For 10 crystals of space group R3m, the effective electron mass and effective hole mass were calculated with SCAN using VASP 6.6.1 and are given below. The crystal structures were relaxed beforehand with PBEsol. The mean atomic mass requires no calculation, as the formula determines it.

| crystal | mean atomic mass (u) | electron mass (mₑ) | hole mass (mₑ) |
|---|---|---|---|
| YAgTeS | 89.11 | 0.977 | 0.3 |
| YSc3In3N7 | 47.59 | 0.535 | 0.4 |
| YSc3Ga3N7 | 37.93 | 0.427 | 0.6 |
| B2PN | 16.65 | 0.398 | 0.3 |
| Sn4TeSeS6 | 72.81 | 0.383 | 0.8 |
| YSc3Al3N7 | 28.77 | 0.380 | 0.5 |
| HfSnPb2O6 | 80.76 | 0.347 | 0.9 |
| ZnAlInO4 | 38.74 | 0.277 | 2.2 |
| ScInN2 | 46.95 | 0.217 | 0.9 |
| Zn4CdS5 | 53.42 | 0.194 | 0.6 |

Crystals with a larger effective hole mass tend to have a smaller effective electron mass. Compared with Zn4CdS5, HfSnPb2O6 has a larger effective hole mass, 0.9 mₑ against 0.6 mₑ, and nevertheless a larger effective electron mass, 0.347 mₑ against 0.194 mₑ. Along the series YSc3Al3N7 0.380 mₑ, YSc3Ga3N7 0.427 mₑ, YSc3In3N7 0.535 mₑ, where one element moves down its group, the effective electron mass rises at each step. The mean effective electron mass is 0.580 mₑ among the 4 crystals that contain yttrium and 0.303 mₑ among the others.